Densities of crystals of space group P6_3mc

We begin with a table of 20 crystals of space group P6_3mc and their densities. The values come from calculations with PBEsol, carried out in VASP 6.6.1. The mean atomic mass follows from the formula alone, so it is not among the calculated results.

\begin{tabular}{lrr}
\hline
crystal & mean atomic mass (u) & density (g/cm³) \\
\hline
Ga4SbP3 & 61.7 & 4.668 \\
MgHgSe2 & 95.7 & 5.762 \\
Al5AsC3 & 27.3 & 3.359 \\
RuWCN & 77.7 & 12.584 \\
Al4As3P & 45.5 & 3.390 \\
Sc2BN3 & 23.8 & 3.393 \\
CuTeCN & 54.3 & 3.950 \\
HgSe & 139.8 & 7.999 \\
TaNiGe & 104.1 & 12.243 \\
In3As2P & 87.5 & 5.327 \\
SiPbC2 & 64.8 & 7.707 \\
LuAuSn & 163.5 & 12.338 \\
TaBC2 & 53.9 & 8.682 \\
GeC & 42.3 & 5.920 \\
LiAlPCl & 25.1 & 1.852 \\
LaAuGe & 136.2 & 9.861 \\
Cd3Te2Se & 111.9 & 5.774 \\
KSnBi & 122.3 & 5.380 \\
Hg2TeS & 140.2 & 7.774 \\
LuAuGe & 148.2 & 12.639 \\
\hline
\end{tabular}

Of all the crystals listed, LuAuGe has the highest density, at 12.639 g/cm³. The lowest density belongs to LiAlPCl, at 1.852 g/cm³. If we compare the density with the mean atomic mass, we see a general tendency for a higher density to come with a higher mean atomic mass. We should not read too much into this tendency. For TaBC2 the density is 8.682 g/cm³ and for KSnBi it is 5.380 g/cm³, so TaBC2 has the higher density. Its mean atomic mass, however, is lower, at 53.9 u against 122.3 u. KSnBi has heavier atoms than TaBC2, yet it is less dense. This follows from the room its atoms occupy, 37.74 Å³ per atom against 10.32 Å³, since density is the mean atomic mass divided by the volume per atom. Among the crystals, 3 contain gold. Their mean density is 11.613 g/cm³, against 6.221 g/cm³ for the other crystals.